# Table of Fermi velocity, formation energy and density of states near the Fermi level for crystals of space group R-3m that contain platinum

The Fermi velocity, formation energy and density of states near the Fermi level of 7 crystals of space group R-3m that contain platinum were obtained from r2SCAN calculations run in GPAW 26.7.0, and the results are tabulated here. No calculation was needed for the mean atomic mass, which followed from the formula.

```
crystal  mean Fermi velocity (×10⁵ m/s)  formation energy (eV/atom)  mean atomic mass (u)  DOS within 0.2 eV of the Fermi level (states/eV per atom)
AlPt                               10.4                       -0.82                111.03                                                        0.3
TiPt                                3.3                       -0.60                121.47                                                        1.3
MgPt                                8.7                       -0.60                109.69                                                        0.4
CuPt                                8.0                       -0.18                129.31                                                        0.4
AgPt                                8.9                       -0.08                151.48                                                        0.4
PdPt                                3.5                       -0.04                150.75                                                        1.8
AuPt                                6.9                        0.03                196.03                                                        0.5
```

- No crystal in the table had a Fermi velocity above that of AlPt, which was 10.4 ×10⁵ m/s, or below that of TiPt, which was 3.3 ×10⁵ m/s.
- In most cases, a higher density of states near the Fermi level went with a lower Fermi velocity.
- One counterexample was PdPt, whose density of states near the Fermi level of 1.8 states/eV per atom was higher than that of TiPt, at 1.3 states/eV per atom. Its Fermi velocity, 3.5 ×10⁵ m/s, was nevertheless higher than the 3.3 ×10⁵ m/s found for TiPt.
- The Fermi velocity showed no steady trend down the group in the series CuPt 8.0 ×10⁵ m/s, AgPt 8.9 ×10⁵ m/s, AuPt 6.9 ×10⁵ m/s.